## Crystals that contain oxygen: effective electron mass and band gap

The table below lists the effective electron mass and band gap of 9 crystals that contain oxygen, all calculated with r2SCAN in VASP 6.6.1. Structural relaxation was done beforehand, with PBE.

| crystal | structure | electron mass (mₑ) | band gap (eV) |
|---|---|---|---|
| SiCO4 | C222_1 | 0.542 | 7.07 |
| Na3LiC2O6 | Cm | 0.657 | 4.42 |
| Sc2TaNbO8 | P2 | 2.007 | 4.06 |
| ScTaPb2O6 | Pmm2 | 0.349 | 2.95 |
| Hf2GeSnO8 | Cmm2 | 0.422 | 2.85 |
| Si2GeSnO8 | P2/m | 0.300 | 2.85 |
| CdSi2PbO7 | C2 | 0.386 | 1.42 |
| MgCdPb2O6 | R3 | 0.162 | 0.69 |
| Cs6IBrO2 | P4/mmm | 0.367 | 0.67 |

Sc2TaNbO8 tops the list for effective electron mass with 2.007 mₑ, while MgCdPb2O6 comes last with 0.162 mₑ. By and large, the larger the band gap, the larger the effective electron mass. Not every pair fits. With a band gap of 7.07 eV, SiCO4 is ahead of Sc2TaNbO8 at 4.06 eV, but its effective electron mass of 0.542 mₑ is smaller than the 2.007 mₑ of Sc2TaNbO8.